Calculated elastic constant C11 and longitudinal speed of sound of crystals of space group P4/mmm

Below are MACE-MPA-0 values of elastic constant C11 and longitudinal speed of sound for 13 crystals of space group P4/mmm, all calculated with MACE.

| crystal | C11 (GPa) | longitudinal speed of sound (km/s) |
|---|---|---|
| Nb2PtRu | 283.4 | 4.8 |
| LuYAl2O6 | 365.7 | 7.4 |
| Co2RhMo | 378.4 | 6.4 |
| NbGaCo2 | 252.7 | 5.6 |
| MnFe5Co4 | 256.3 | 6.1 |
| Hf2SnPbO6 | 319.3 | 5.5 |
| CaRhSO2 | 226.9 | 5.4 |
| NaInO | 86.0 | 4.7 |
| Zr2Ta2PC2N | 374.1 | 6.4 |
| K2TaSbO6 | 334.8 | 7.1 |
| NbCr3N4 | 271.2 | 6.0 |
| MnCo2Ni2Pt2Ru | 313.5 | 5.3 |
| NiPdSn4 | 102.7 | 3.6 |

The highest longitudinal speed of sound in the table belongs to LuYAl2O6 (7.4 km/s), the lowest longitudinal speed of sound to NiPdSn4 (3.6 km/s). A higher elastic constant C11 mostly goes with a higher longitudinal speed of sound, though not in every case. Exceptions exist. One is Nb2PtRu, whose elastic constant C11 of 283.4 GPa is higher than the 252.7 GPa of NbGaCo2, while its longitudinal speed of sound of 4.8 km/s is lower than the 5.6 km/s of NbGaCo2.